Using UPET 0.3.1 at the PET-MAD-S 1.6 level, we obtain the elastic constant C12 and maximum zone-centre phonon frequency without LO shift of 20 crystals of space group I-42d, listed in the table.

| crystal | C12 (GPa) | max. phonon at Γ, no LO shift (cm⁻¹) |
|---|---|---|
| Hf2SiN4 | 159.3 | 850.81 |
| AgPN2 | 118.7 | 1067.70 |
| CuSbN2 | 114.4 | 638.87 |
| CuSiP2 | 92.5 | 445.57 |
| NaBO2 | 75.0 | 987.71 |
| SiSnAs2 | 71.1 | 394.35 |
| BSi2As | 65.9 | 733.18 |
| SiPbP2 | 60.1 | 490.30 |
| SiPbAs2 | 58.4 | 397.43 |
| AgGaS2 | 56.0 | 345.45 |
| GePbP2 | 56.0 | 371.43 |
| SiSnP2 | 55.7 | 483.87 |
| GeSnP2 | 51.3 | 351.71 |
| In2AsP | 49.3 | 313.91 |
| TlAgSe2 | 43.1 | 176.03 |
| CdPbAs2 | 42.0 | 200.19 |
| Ga2GeTe | 40.5 | 294.90 |
| TlCuTe2 | 38.5 | 177.14 |
| AgInTe2 | 37.7 | 159.44 |
| NaGaS2 | 28.6 | 371.35 |

Among the crystals, Hf2SiN4 reaches the highest elastic constant C12 with 159.3 GPa, while NaGaS2 shows the lowest elastic constant C12 with 28.6 GPa. Crystals with a higher maximum zone-centre phonon frequency without LO shift mostly have a higher elastic constant C12 as well. A comparison of NaGaS2 and TlAgSe2 runs against this tendency. NaGaS2 has the higher maximum zone-centre phonon frequency without LO shift of the two (371.35 cm⁻¹ against 176.03 cm⁻¹), while its elastic constant C12 (28.6 GPa) is lower than that of TlAgSe2 (43.1 GPa).